Below are 12 films that contain oxygen with their ionisation energy, electron affinity and minimum direct gap. Each value was computed in SIESTA 5.4.2 at the LDA level. Structures come from an earlier relaxation with PBEsol.

```
crystal          crystal structure    film  ionisation energy (eV)  electron affinity (eV)  minimum direct gap (eV)
MgGeO3(0001)                   R-3   9.2 Å                   5.982                     2.2                    3.912
GeO2(100)                   rutile   8.9 Å                   8.539                     6.5                    1.994
Li3Al2GaO6(100)               C2/m  13.0 Å                   5.336                     2.9                    2.432
TaNO(100)                     C2/m  12.4 Å                   7.032                     4.9                    2.294
NaNbO3(11-20)                  R3c  11.0 Å                   6.667                     4.2                    2.437
LiNbO3(11-20)                  R3c   7.7 Å                   7.350                     4.8                    2.585
HfSnO4(010)                   Cmmm  10.2 Å                   7.186                     6.1                    1.185
SnO2(001)                 P4_2/mnm   8.0 Å                   6.564                     6.2                    0.369
Ga2O3(100)                    C2/m  17.9 Å                   7.351                     5.2                    2.121
MgZn3O4(010)                    Cm   6.5 Å                   6.229                     4.3                    1.990
TaInO4(001)                   P2/c   7.8 Å                   6.718                     4.2                    2.515
MgGaInO4(11-20)                R3m   8.4 Å                   6.206                     4.5                    1.762
```

Top of the range in minimum direct gap: MgGeO3(0001), 3.912 eV. Bottom: SnO2(001), 0.369 eV. In most cases, where the minimum direct gap is larger, the electron affinity is smaller.

The trend fails for TaNO(100) against MgZn3O4(010). Minimum direct gap: 2.294 eV and 1.990 eV. Electron affinity: 4.9 eV and 4.3 eV. The electron affinity of TaNO(100) is larger despite the larger minimum direct gap. One more exception concerns LiNbO3(11-20) and Li3Al2GaO6(100). The minimum direct gap is 2.585 eV for LiNbO3(11-20) and 2.432 eV for Li3Al2GaO6(100), so it is larger for LiNbO3(11-20). The electron affinity is 4.8 eV for LiNbO3(11-20) and 2.9 eV for Li3Al2GaO6(100). So LiNbO3(11-20) has the larger electron affinity here as well.